We calculate the elastic constant C44, maximum zone-centre phonon frequency without LO shift and Young's modulus of 9 crystals of space group P3m1 that contain germanium with PET-MAD-S 1.6, using UPET, and collect the results in the table below. We take the mean atomic mass from the formula, not from the calculations.

```json
[
  {"crystal": "Si4GeC5", "C44 (GPa)": 146.80, "max. phonon at Γ, no LO shift (cm⁻¹)": 905, "Young's modulus (GPa)": 399, "mean atomic mass (u)": 24.5},
  {"crystal": "Si6GePb", "C44 (GPa)": 35.02, "max. phonon at Γ, no LO shift (cm⁻¹)": 482, "Young's modulus (GPa)": 105, "mean atomic mass (u)": 56.0},
  {"crystal": "SiGe7", "C44 (GPa)": 33.51, "max. phonon at Γ, no LO shift (cm⁻¹)": 389, "Young's modulus (GPa)": 99, "mean atomic mass (u)": 67.1},
  {"crystal": "Si4Ge5Sn3", "C44 (GPa)": 30.17, "max. phonon at Γ, no LO shift (cm⁻¹)": 436, "Young's modulus (GPa)": 89, "mean atomic mass (u)": 69.3},
  {"crystal": "Si7Ge2Sn7", "C44 (GPa)": 23.26, "max. phonon at Γ, no LO shift (cm⁻¹)": 459, "Young's modulus (GPa)": 73, "mean atomic mass (u)": 73.3},
  {"crystal": "Ru3SiGe4", "C44 (GPa)": 28.82, "max. phonon at Γ, no LO shift (cm⁻¹)": 380, "Young's modulus (GPa)": 100, "mean atomic mass (u)": 77.7},
  {"crystal": "WMoSiGe", "C44 (GPa)": 216.43, "max. phonon at Γ, no LO shift (cm⁻¹)": 449, "Young's modulus (GPa)": 340, "mean atomic mass (u)": 95.1},
  {"crystal": "TaVGe", "C44 (GPa)": 73.94, "max. phonon at Γ, no LO shift (cm⁻¹)": 303, "Young's modulus (GPa)": 131, "mean atomic mass (u)": 101.5},
  {"crystal": "HgGeBi2", "C44 (GPa)": 7.40, "max. phonon at Γ, no LO shift (cm⁻¹)": 196, "Young's modulus (GPa)": 22, "mean atomic mass (u)": 172.8}
]
```

Crystals with a higher Young's modulus mostly have a higher elastic constant C44 as well. Compare Si4GeC5 with WMoSiGe: Si4GeC5 has the higher Young's modulus, 399 GPa against 340 GPa, while its elastic constant C44 of 146.80 GPa is lower than the 216.43 GPa of WMoSiGe. For elastic constant C44, the values run between 7.40 GPa for HgGeBi2 and 216.43 GPa for WMoSiGe.